Using VASP at the PBE+U level, we obtain the band gap on the k-point mesh, maximum atomic spin moment and volume per atom for 13 crystals that contain strontium. The table below summarizes them. Gaps under 0.1 eV are given as zero.

```
crystal       structure  gap on the k-point mesh (eV)  max. spin moment of an atom (μB)  volume per atom (Å³)
SrMn3Ni4O12        Im-3                           0.0                               3.9                 10.18
SrV4Cu3O12         C2/m                           0.2                               1.1                 10.31
SrMn4Co3O12        Im-3                           0.0                               3.8                 10.37
Sr3CrRu2O9         Cmcm                           0.0                               2.8                 12.62
Ba3Sr2Mn5O15      P-3m1                           0.5                               3.1                 12.65
Sr3Nb2CrO9        P-3m1                           0.0                               2.8                 13.13
Sr2InNiO5          Ima2                           0.0                               1.6                 14.30
Sr4Mn2O7           Cmce                           2.2                               3.8                 14.71
Sr6Y2Cr4O15          C2                           1.6                               2.9                 14.90
SrMnCuF6          P-31c                           0.0                               4.6                 15.23
SrLa2FeO5        I4/mcm                           2.0                               3.7                 15.43
Sr2FeF6            Cmce                           3.9                               3.8                 15.89
Sr4Cr6SO16           C2                           1.3                               2.9                 17.48
```

We find no clear connection between the volume per atom and the maximum atomic spin moment of these crystals. A near match in volume per atom between SrMn3Ni4O12 (10.18 Å³) and SrV4Cu3O12 (10.31 Å³) does not carry over to the maximum atomic spin moment, which is 3.9 μB for the one and 1.1 μB for the other.